## Calculated transverse speed of sound, bulk modulus, minimum optical phonon frequency and longitudinal speed of sound of crystals that contain carbon

All transverse speed of sound, bulk modulus, minimum optical phonon frequency and longitudinal speed of sound values in the following table come from PET-MAD-S 1.6 calculations in UPET. The table covers 13 crystals that contain carbon.

| crystal | transverse speed of sound (km/s) | bulk modulus (GPa) | min. optical phonon at Γ (cm⁻¹) | longitudinal speed of sound (km/s) |
|---|---|---|---|---|
| Li4GeCS6 (Cm) | 2.31 | 27.5 | 62.0 | 4.5 |
| TiWGeC (R3m) | 2.82 | 146.1 | 96.1 | 5.0 |
| Hf3CN2 (P-3m1) | 3.35 | 218.2 | 95.2 | 5.6 |
| Hf3CN2 (Immm) | 3.43 | 225.4 | 120.7 | 5.7 |
| Hf4BC3 (Pm-3m) | 3.59 | 198.9 | 137.1 | 5.8 |
| Sc2Cu3Ru3C2 (Pmmm) | 3.03 | 173.4 | 62.5 | 5.9 |
| HfTiPC (P3m1) | 3.27 | 166.6 | 179.7 | 5.9 |
| ZrHf2WC4 (C2/m) | 3.66 | 245.6 | 80.7 | 6.2 |
| Nb3Mo3C2N4 (P-3m1) | 4.37 | 278.9 | 89.5 | 7.7 |
| V6CN5 (P2/m) | 4.47 | 276.2 | -298.2 | 8.4 |
| TiSiC2 (P-4m2) | 4.80 | 189.5 | 294.5 | 9.2 |
| Ti3CN2 (C2/m) | 5.69 | 255.4 | 212.3 | 9.6 |
| Si6SnC7 (R3m) | 6.24 | 196.6 | 84.2 | 10.1 |

In this table, transverse speed of sound and minimum optical phonon frequency are not related in any clear way. No crystal in the table has a minimum optical phonon frequency above that of TiSiC2 (294.5 cm⁻¹) or below that of V6CN5 (-298.2 cm⁻¹). A mean minimum optical phonon frequency of 195.7 cm⁻¹ holds for the 4 crystals that contain titanium, and one of 48.2 cm⁻¹ for all others. If a frequency in this table is negative, read it as imaginary. I treat an imaginary frequency as a sign that the structure is not stable in the form given here.